Using r2SCAN+SOC in VASP 6.6.1, minimum direct gaps were calculated for 16 crystals of two elements, and the table gives the results. All structures come from an earlier relaxation with r2SCAN, a different method. The column of mean atomic mass follows from the formula alone.

| crystal | structure | mean atomic mass (u) | minimum direct gap (eV) |
|---|---|---|---|
| PbSe | rock salt | 143 | 0.3 |
| IrAs2 | P2_1/c | 114 | 1.1 |
| BaO | P6_3/mmc | 77 | 2.5 |
| MgTe | NiAs type | 76 | 2.5 |
| MgTe | P4_2/mnm | 76 | 2.9 |
| HfO2 | fluorite | 70 | 4.3 |
| InN | rock salt | 64 | 1.2 |
| MgSe | P4_2/mnm | 52 | 3.2 |
| SiGe | Pmma | 50 | 0.8 |
| BAs | wurtzite | 43 | 2.4 |
| BAs | zinc blende | 43 | 3.2 |
| ZrO2 | fluorite | 41 | 4.3 |
| MgS | P4_2/mnm | 28 | 4.1 |
| TiO2 | Pbcn | 27 | 3.0 |
| MgO | CsCl type | 20 | 4.6 |
| MgO | NiAs type | 20 | 5.4 |

The minimum direct gap is largest for MgO (NiAs type) (5.4 eV) and smallest for PbSe (0.3 eV). As a rule, a larger minimum direct gap goes with a lower mean atomic mass in this table. BaO runs against this: its minimum direct gap is larger than that of SiGe (2.5 eV against 0.8 eV), yet its mean atomic mass, 77 u, is higher than the 50 u of SiGe.